Below you will find 13 point defects in crystals that contain gold. Their change in volume per atom and distance to the site's neighbours were computed with PET-MAD-S 1.6 in UPET.

| crystal | crystal structure | defect | change in volume (%) | mean distance to neighbours (Å) |
|---|---|---|---|---|
| LuInAu2 | Heusler | 25% Al | -1.8 | 2.833 |
| LaNiAuSn2 | Cmme | As-doped, cell of 30 atoms | -1.2 | 2.651 |
| TiAu | P4/nmm | Cu-doped, cell of 32 atoms | -0.9 | 2.952 |
| ThAl2Au2 | P4/nmm | Cu-doped, cell of 30 atoms | -0.8 | 2.477 |
| GaAuTe2 | P3m1 | 11.1% Zn | -0.8 | 2.717 |
| AuSb2 | Pa-3 | 6.25% Sn | -0.5 | 2.828 |
| In2Au | antifluorite | Cd-doped, cell of 24 atoms | -0.3 | 2.868 |
| ScAuSn | half-Heusler | Ag-doped, cell of 48 atoms | 0.1 | 2.806 |
| In3Ag2Au3Pd4 | Imm2 | 11.1% Hg | 0.1 | 2.925 |
| AuSn | NiAs type | 6.25% Ga | 0.3 | 2.872 |
| BaAu2SnS4 | C222_1 | Bi-doped, cell of 32 atoms | 0.6 | 2.686 |
| CuAu2Sn3 | P6_3/mcm | 16.7% Ag | 1.2 | 2.812 |
| CuAuSn2 | P-3m1 | 25% Hg | 2.1 | 2.881 |

CuAuSn2 with 25% Hg comes out on top in change in volume per atom, at 2.1 %, while LuInAu2 with 25% Al sits at the bottom with -1.8 %. We do not see any clear link between change in volume per atom and distance to the site's neighbours for these crystals. The 6 crystals that contain tin have a mean change in volume per atom of 0.5 %. For the others the mean is -0.7 %.